**Band gap and electron affinity of films that contain sulfur**

For 9 films that contain sulfur the band gap and electron affinity were computed with PBE+D3(BJ), using VASP 6.6.1, and the results are listed below. For the structures themselves, a relaxation with PBE was done first, and these calculations start from it.

| crystal | crystal structure | film | band gap (eV) | electron affinity (eV) |
|---|---|---|---|---|
| ZnHg2SeS2(11-20) | P3m1 | 10.4 Å | 0.78 | 4.77 |
| CdZnS2(11-20) | R3m | 6.0 Å | 2.02 | 3.94 |
| SrCaTeS(11-20) | R3m | 8.8 Å | 2.03 | 2.37 |
| SnSeS(110) | Imma | 5.4 Å | 0.90 | 4.80 |
| Cd2SeS(11-20) | P3m1 | 8.6 Å | 1.68 | 4.30 |
| Zn3TeSeS(010) | Cm | 6.1 Å | 1.99 | 3.63 |
| AlAgSeS(010) | Cc | 4.2 Å | 2.72 | 3.49 |
| CdS(10-10) | wurtzite | 14.6 Å | 1.36 | 4.60 |
| LaAgSO(100) | P4/nmm | 12.3 Å | 1.14 | 2.89 |

If you compare electron affinities and band gaps, the crystals with the larger electron affinities mostly have the smaller band gaps. CdZnS2(11-20) goes against this. Its electron affinity is larger than that of LaAgSO(100) (3.94 eV against 2.89 eV), yet its band gap is larger (2.02 eV against 1.14 eV). Among the crystals, 5 contain selenium. Their average electron affinity is 4.20 eV, against 3.45 eV for the rest of the table.